## A table of outward shift of the neighbours and defect formation energy for point defects in crystals that contain nitrogen

The following table gives calculated values for the outward shift of the neighbours and defect formation energy of 8 point defects in crystals that contain nitrogen. The calculations were carried out in UPET 0.3.1 with PET-OMat-S.

```
crystal,crystal structure,defect,mean outward shift of neighbours (Å),defect formation energy (eV)
SiGeSnN4,Cm,"Si vacancy (4-fold site), cell of 27 atoms",0.4,5.390
Sc2AlN3,P-3m1,"Sc vacancy (site 1 of 3), cell of 47 atoms",0.1,8.731
ZrMoN2,P-6,"Mo vacancy (site 2 of 3), cell of 35 atoms",0.1,2.513
ZrTlCuN2,P-4m2,"Cu vacancy, cell of 39 atoms",0.1,-0.134
Si2GeN4,R3m,"Ge-on-Si antisite (6-fold site), cell of 28 atoms",0.1,2.754
AlGa4InN6,P3m1,"N vacancy (site 4 of 6), cell of 35 atoms",0.0,2.837
Sc2AlGaN4,P4/mmm,"Al-on-Ga antisite, cell of 32 atoms",-0.1,-2.027
HgSnPN,P3m1,"Sn-on-Hg antisite, cell of 36 atoms",-0.2,-1.548
```

Of the crystals in the table, the Si vacancy in SiGeSnN4 has the largest outward shift of the neighbours, 0.4 Å, and the Sn-on-Hg antisite in HgSnPN has the smallest, -0.2 Å. The table suggests a connection between defect formation energy and outward shift of the neighbours. Crystals with a higher defect formation energy usually show a larger outward shift of the neighbours as well. The trend does not hold for the N vacancy in AlGa4InN6 and the Cu vacancy in ZrTlCuN2. Although the defect formation energy of the N vacancy in AlGa4InN6 is higher (2.837 eV compared with -0.134 eV), its outward shift of the neighbours of 0.0 Å is smaller than the 0.1 Å of the Cu vacancy in ZrTlCuN2. In what follows, the defects carry no charge. Their energies assume that atoms are exchanged with the pure elements.